Table of maximum shift of a host atom, outward shift of the neighbours and defect formation energy for point defects in crystals that contain iridium

This file holds maximum shift of a host atom, outward shift of the neighbours and defect formation energy for 11 point defects in crystals that contain iridium. The values come from PBEsol calculations run in VASP.

```
crystal     crystal structure                                                                                        defect  max. shift of a host atom (Å)  mean outward shift of neighbours (Å)  defect formation energy (eV)
LiAl2Ir               Heusler                                                                  Ir vacancy, cell of 31 atoms                          0.081                                 0.081                           3.2
CoIrSi2                  P2_1                                                           Si-on-Co antisite, cell of 32 atoms                          0.301                                 0.036                           3.6
IrRe3                  I4/mmm                                             Ir-on-Re antisite (site 1 of 2), cell of 32 atoms                          0.017                                 0.004                           0.2
LaIrSi3                  I4mm                                             Ir-on-Si antisite (5-fold site), cell of 25 atoms                          0.047                                -0.007                          -0.1
Nb3Ir                   Pm-3n                                                           Ir-on-Nb antisite, cell of 32 atoms                          0.045                                -0.012                           1.7
HfIr3              Cu3Au type                                                                  Ir vacancy, cell of 31 atoms                          0.057                                -0.013                           2.1
PtIr7                    Cmmm                                                    Ir vacancy (site 3 of 4), cell of 31 atoms                          0.050                                -0.025                           1.8
Ir2RuSi6                P-3m1                                    Si vacancy (next to 1 Ir, 3 Ru and 6 Si), cell of 35 atoms                          0.262                                -0.029                           1.4
Be2AlGaIr4               R-3m                                                           Be-on-Ga antisite, cell of 32 atoms                          0.060                                -0.057                           0.1
IrRuO4                   Cmmm  O vacancy (next to 2 Ir and 1 Ru), −1.5% biaxial strain in the (100) plane, cell of 23 atoms                          0.160                                -0.120                           3.5
IrSb3                    Im-3                                                           Ir-on-Sb antisite, cell of 32 atoms                          0.295                                -0.147                           4.3
```

Among these crystals, the defect formation energy of the Ir-on-Sb antisite in IrSb3 is highest, at 4.3 eV. The defect formation energy of the Ir-on-Si antisite in LaIrSi3 is lowest, at -0.1 eV. Crystals with a larger maximum shift of a host atom mostly have a higher defect formation energy as well. There are exceptions. The trend does not hold for the Si vacancy in Ir2RuSi6 and the Ir vacancy in HfIr3. Maximum shift of a host atom: 0.262 Å for the Si vacancy in Ir2RuSi6, 0.057 Å for the Ir vacancy in HfIr3. Defect formation energy: 1.4 eV for the Si vacancy in Ir2RuSi6, 2.1 eV for the Ir vacancy in HfIr3. So the Si vacancy in Ir2RuSi6 has the larger maximum shift of a host atom, but its defect formation energy is lower. The defects listed have no charge. Their energies use the pure elements as the source and sink of atoms.